The following table gives calculated values of surface energy and mean nearest-neighbour distance for 18 films with (101) faces. All calculations used MACE-MPA-0 and were run in MACE 0.3.16.

```
crystal,crystal structure,film,surface energy (J/m²),mean nearest-neighbour distance (Å)
LaRu2P2(101),I4/mmm,7.5 Å,1.3,2.47
SrFe2As2(101),I4/mmm,7.5 Å,1.0,2.52
Ta2Si(101),I4/mcm,9.7 Å,2.5,2.59
Al2Cu(101),I4/mcm,7.5 Å,1.0,2.51
RbFe2As2(101),I4/mmm,3.6 Å,0.8,2.59
CaCo2As2(101),I4/mmm,7.5 Å,0.9,2.42
ZnGa2S4(101),I-42m,9.3 Å,0.5,2.24
TiNiSi4(101),P4/mmm,12.6 Å,1.3,2.37
Bi2SO2(101),I4/mmm,7.3 Å,0.3,2.32
CoNiSi4(101),P4/mmm,12.3 Å,1.3,2.30
AgAu(101),P4/mmm,9.6 Å,0.7,2.93
NiIrSn4(101),P4/mmm,7.2 Å,0.6,2.71
TlSe(101),I4/mcm,8.1 Å,0.3,2.76
ScGa4Mo2(101),I4/mmm,4.1 Å,1.4,2.60
NiRuSi4(101),P4/mmm,9.6 Å,1.2,2.36
Gd2BiO2(101),I4/mmm,11.2 Å,0.8,2.44
Zn2AlNi3(101),P4/mmm,5.3 Å,1.8,2.43
Ta2Co(101),I4/mcm,5.7 Å,2.5,2.50
```

The mean surface energy is 1.6 J/m² over the 4 crystals that contain silicon and 1.0 J/m² over the rest. Knowing the surface energy of a crystal in this table says little about its mean nearest-neighbour distance.